**Point defects in crystals that contain sulfur: maximum shift of a host atom and outward shift of the neighbours**

This entry covers 12 point defects in crystals that contain sulfur. Their maximum shift of a host atom and outward shift of the neighbours come from MACE-MPA-0+D3(BJ) calculations run in MACE.

| crystal | crystal structure | defect | max. shift of a host atom (Å) | mean outward shift of neighbours (Å) |
|---|---|---|---|---|
| MgHgS2 | R3m | S vacancy (next to 1 Hg and 3 Mg), cell of 27 atoms | 1.257 | -0.223 |
| AlGaCu2S4 | I-4 | Cu-on-Ga antisite, cell of 32 atoms | 0.077 | -0.029 |
| In2SeS | P-6m2 | S-on-In antisite (next to 1 In and 3 S), +0.8% biaxial strain in the (0001) plane, cell of 32 atoms | 0.649 | 0.044 |
| ZnPS3 | C2/m | S-on-P antisite, cell of 30 atoms | 0.070 | 0.003 |
| WMoSe3S | P3m1 | Se vacancy (site 2 of 3), cell of 23 atoms | 0.095 | -0.057 |
| Ga2SeS | P-6m2 | S-on-Se antisite, cell of 32 atoms | 0.038 | -0.033 |
| SrCaTeS | R3m | S vacancy, cell of 27 atoms | 0.129 | 0.084 |
| InS | P-6m2 | In vacancy (site 1 of 2), cell of 31 atoms | 1.506 | -0.364 |
| Mo2Se3S | P-6m2 | Se vacancy (site 1 of 3), cell of 35 atoms | 0.057 | 0.005 |
| Sn4Se3S5 | P3m1 | S vacancy (site 1 of 5), cell of 35 atoms | 0.636 | 0.062 |
| ZrHfS4 | P-3m1 | S vacancy (next to 3 Hf), cell of 23 atoms | 0.129 | 0.123 |
| Cd6SeS5 | P3m1 | Cd vacancy (site 4 of 6), cell of 35 atoms | 0.283 | -0.209 |

Looking at the outward shift of the neighbours, the In vacancy in InS is at the low end of the table with -0.364 Å and the S vacancy in ZrHfS4 at the high end with 0.123 Å. Sorting the crystals by maximum shift of a host atom does not bring any clear order into the outward shift of the neighbours.